**Formation energy and mean nearest-neighbour distance for a set of crystals of space group Amm2**

For 10 crystals of space group Amm2, the formation energy and mean nearest-neighbour distance were calculated with SevenNet-l3i5 using SevenNet 0.13.0. The values are given below. The column with the mean atomic mass is derived from the formula, not from the calculated results.

```
crystal	formation energy (eV/atom)	mean atomic mass (u)	mean nearest-neighbour distance (Å)
SrCaHf2O6	-3.361	58	2.16
MgZn3O4	-1.731	36	2.00
Zn3CdO4	-1.284	47	2.01
Ta2MoCN2	-0.724	83	2.06
Al3CoNiCu	-0.523	44	2.49
Pd2Pt4Ge3	-0.458	135	2.53
TiIrSi4	-0.438	59	2.45
TiNbAl4	-0.435	41	2.74
AlWSe3S	-0.384	80	2.42
Ti2In3Au3	-0.190	129	2.90
```

The smallest mean nearest-neighbour distance is obtained for MgZn3O4 (2.00 Å) and the largest mean nearest-neighbour distance for Ti2In3Au3 (2.90 Å). On the whole, formation energy increases along with mean nearest-neighbour distance: where the mean nearest-neighbour distance is larger, the formation energy is usually higher too. An exception is found for Pd2Pt4Ge3 and AlWSe3S: Pd2Pt4Ge3 has the larger mean nearest-neighbour distance of the two (2.53 Å against 2.42 Å), yet its formation energy is lower (-0.458 eV/atom against -0.384 eV/atom). This is also observed for SrCaHf2O6 and Zn3CdO4. Here, SrCaHf2O6 is found to have the larger mean nearest-neighbour distance of the two (2.16 Å, against 2.01 Å for Zn3CdO4), but a formation energy of -3.361 eV/atom, which is lower than the -1.284 eV/atom of Zn3CdO4.

It cannot be concluded from such calculations that every one of these crystals can be synthesised. Some are known only as hypothetical structures.